Crystals that contain gallium and their minimum direct gaps

The table below lists the minimum direct gaps of 10 crystals that contain gallium, as calculated with PBEsol in FLEUR. The mean atomic mass is not a result of the calculations. It follows directly from the chemical formula.

```
crystal	structure	mean atomic mass (u)	minimum direct gap (eV)
Ga3SbP2	I-4m2	65.48	0.4
GaP	Pa-3	50.35	0.2
MgAlGaO4	Imma	26.43	3.9
ZnGa2S4	I-42m	47.58	1.9
Ga2BP3	P3m1	40.53	0.9
GaInCdO4	R3m	51.56	0.7
GaBO3	R-3c	25.71	4.1
AlGaInN3	P3m1	42.26	0.8
ScGaN2	P-3m1	35.67	0.9
Na2GaCoO4	C2/m	29.83	1.1
```

The largest minimum direct gap is found for GaBO3 and the smallest for GaP. A tendency can be seen in the table: a higher mean atomic mass mostly comes with a smaller minimum direct gap.

An exception is ZnGa2S4. Its mean atomic mass of 47.58 u exceeds the 35.67 u of ScGaN2, but its minimum direct gap, 1.9 eV, is larger than that of ScGaN2, 0.9 eV. Separating the 4 crystals that contain oxygen from the others gives mean minimum direct gaps of 2.4 eV and 0.8 eV, respectively.